**Distance to the site's neighbours and change in volume per atom of fluorine-doped crystals that contain oxygen**

The table below lists the distance to the site's neighbours and change in volume per atom of 9 fluorine-doped crystals that contain oxygen, calculated with PET-OMat-S in UPET.

| crystal | crystal structure | defect | mean distance to neighbours (Å) | change in volume (%) |
|---|---|---|---|---|
| Ba3SrTa2O9 | P6_3/m | F-doped, cell of 30 atoms | 2.4921 | 0.0 |
| Ba2LaTaO6 | R-3 | F-doped, cell of 30 atoms | 2.3354 | 0.7 |
| MgO | rock salt | F-doped, cell of 32 atoms | 2.2432 | 3.3 |
| Sc2O3 | P-3m1 | F-doped, cell of 30 atoms | 2.2301 | 0.2 |
| HfTiO4 | I-4m2 | F-doped, cell of 30 atoms | 2.2234 | 0.9 |
| MgZnO2 | P3m1 | F-doped, cell of 36 atoms | 2.1972 | 1.9 |
| ZrHf3O8 | Pmm2 | F-doped, cell of 24 atoms | 2.1597 | -0.7 |
| Li2PdO2 | Immm | F-doped, cell of 45 atoms | 2.1059 | 0.6 |
| LiCuPO4 | P-1 | F-doped, cell of 28 atoms | 1.6425 | 1.4 |

The change in volume per atom did not follow the distance to the site's neighbours in any clear way here. F-doped Sc2O3 and F-doped MgZnO2 had nearly the same distance to the site's neighbours (2.2301 Å and 2.1972 Å) but clearly different changes in volume per atom (0.2 % and 1.9 %). The largest change in volume per atom in the table was found for F-doped MgO, at 3.3 %. The smallest change in volume per atom was that of F-doped ZrHf3O8, at -0.7 %.